**Calculated Fermi velocity, formation energy and mean nearest-neighbour distance of crystals that contain iridium**

Listed below are 8 crystals that contain iridium together with their Fermi velocity, formation energy and mean nearest-neighbour distance. Each value comes from a calculation with optB88-vdW in CP2K.

| crystal | structure | mean Fermi velocity (×10⁵ m/s) | formation energy (eV/atom) | mean nearest-neighbour distance (Å) |
|---|---|---|---|---|
| NbIr | P4/mmm | 6.132 | -0.5213 | 2.8213 |
| TaIr3 | Cu3Au type | 6.084 | -0.6986 | 2.7736 |
| NbIr3 | Cu3Au type | 6.011 | -0.6086 | 2.7757 |
| IrRu | P-3m1 | 5.126 | -0.0187 | 2.6674 |
| ZrIr3 | Cu3Au type | 5.013 | -0.7653 | 2.8135 |
| IrRuSiGe | P4mm | 4.451 | -0.1259 | 2.5773 |
| YIrC2 | Amm2 | 4.115 | -0.3912 | 1.8730 |
| TiAlIrW | F-43m | 3.137 | -0.3540 | 2.6894 |

In most cases, a higher formation energy goes together with a smaller mean nearest-neighbour distance. One exception: NbIr has a higher formation energy than TaIr3 (-0.5213 eV/atom against -0.6986 eV/atom), while the mean nearest-neighbour distance of NbIr is larger (2.8213 Å against 2.7736 Å). In the comparison of IrRu with YIrC2, the tendency is broken as well. The formation energy is -0.0187 eV/atom for IrRu and -0.3912 eV/atom for YIrC2, so IrRu has the higher formation energy. The mean nearest-neighbour distance of IrRu is still larger, with 2.6674 Å against 1.8730 Å. The formation energy ranges from -0.7653 eV/atom for ZrIr3 to -0.0187 eV/atom for IrRu.